# Table of bulk modulus, elastic constant C44 and Poisson's ratio for crystals of three elements

The table below lists bulk modulus, elastic constant C44 and Poisson's ratio for 8 crystals of three elements, all calculated with PET-MAD-S 1.6 in UPET.

\begin{tabular}{lrrr}
\hline
crystal & bulk modulus (GPa) & C44 (GPa) & Poisson's ratio \\
\hline
GaIn4N5 (R-3m) & 195.68 & 96 & 0.301 \\
Al4CuW (I4/mmm) & 103.04 & 75 & 0.277 \\
Zr2TiAl (P4/mmm) & 92.84 & 64 & 0.351 \\
ZnAl4Pd (R-3m) & 95.12 & 51 & 0.271 \\
KLuF4 (R-3m) & 59.46 & 31 & 0.280 \\
Zn6Se5S (P3m1) & 62.75 & 25 & 0.296 \\
HgPbTe2 (P4/mmm) & 41.62 & 12 & 0.308 \\
Li3NbS4 (P-43m) & 11.59 & 1 & 0.362 \\
\hline
\end{tabular}

In this set the bulk modulus is highest for GaIn4N5 (195.68 GPa) and lowest for Li3NbS4 (11.59 GPa). In most cases, a crystal whose elastic constant C44 is higher also has a higher bulk modulus. Zr2TiAl runs against this tendency: its elastic constant C44 of 64 GPa is higher than that of ZnAl4Pd (51 GPa), yet its bulk modulus, 92.84 GPa, is lower than the 95.12 GPa of ZnAl4Pd.